Here we look at 13 films that contain indium. Their density of states near the Fermi level and work function were calculated with PBEsol in Quantum ESPRESSO and are given in the table.

```
crystal             crystal structure                     film  DOS within 0.2 eV of the Fermi level (states/eV per atom)  work function (eV)
In2Bi(11-20)                    P-6m2                    5.4 Å                                                      0.458                4.00
InPd(110)                           –  14 Å, In at the surface                                                      0.416                4.62
Al4In2Cu3(110)                      –  12 Å, In at the surface                                                      0.336                4.31
Li2InAu(100)                        –   7 Å, Li at the surface                                                      0.493                3.53
ScInCu2(110)                  Heusler                    8.9 Å                                                      0.570                4.03
Al4In8Cu3Ag3(100)                   –  10 Å, Al at the surface                                                      0.310                4.19
InPt4Sb(010)                     C2/m                    5.9 Å                                                      0.626                4.87
InCu6Sn(0001)                       –   8 Å, In at the surface                                                      0.446                4.65
Sc5In5P4N6(11-20)                   –    8 Å, P at the surface                                                      0.351                3.90
Ga4In6As5P5(11-20)                  –  10 Å, Ga at the surface                                                      0.560                4.85
In4CdAu(110)                        –   9 Å, Cd at the surface                                                      0.444                4.11
Sc5In5As4N6(11-20)                  –   8 Å, As at the surface                                                      0.367                4.32
InB2P3(10-10)                       –   8 Å, In at the surface                                                      0.368                4.28
```

We see no clear link between the density of states near the Fermi level and the work function among these crystals.